Using UPET with PET-OMat-S, the outward shift of the neighbours and maximum shift of a host atom were computed for 9 nitrogen vacancies. The table below summarises the results.

```
crystal     crystal structure                                                    defect  mean outward shift of neighbours (Å)  max. shift of a host atom (Å)
GaN                  wurtzite                               N vacancy, cell of 35 atoms                                -0.029                           0.04
MoN                    P6_3mc                 N vacancy (site 2 of 2), cell of 31 atoms                                -0.008                           0.08
Ge2SiN4                    Pm                 N vacancy (site 8 of 8), cell of 27 atoms                                -0.092                           0.12
Ga3NO3                   R-3m                               N vacancy, cell of 27 atoms                                -0.017                           0.15
Hf5GeN8                    Pm                 N vacancy (site 4 of 8), cell of 27 atoms                                 0.052                           0.18
SiGeN2O                    Cm       N vacancy (next to 2 Ge and 1 Si), cell of 29 atoms                                -0.084                           0.20
AlGa3In2N6               P3m1                 N vacancy (site 3 of 6), cell of 47 atoms                                -0.020                           0.21
AlGa6InN8               P-42m       N vacancy (next to 3 Ga and 1 In), cell of 31 atoms                                -0.032                           0.29
YSc2InN4                I-4m2  N vacancy (next to 1 In, 3 Sc and 2 Y), cell of 31 atoms                                 0.024                           0.30
```

No crystal in the table exceeded the N vacancy in YSc2InN4 in maximum shift of a host atom (0.30 Å), and none fell below the N vacancy in GaN (0.04 Å). Within this table, the maximum shift of a host atom showed no consistent dependence on the outward shift of the neighbours. A mean maximum shift of a host atom of 0.27 Å was found for the 3 crystals that contain indium, against 0.13 Å for the rest.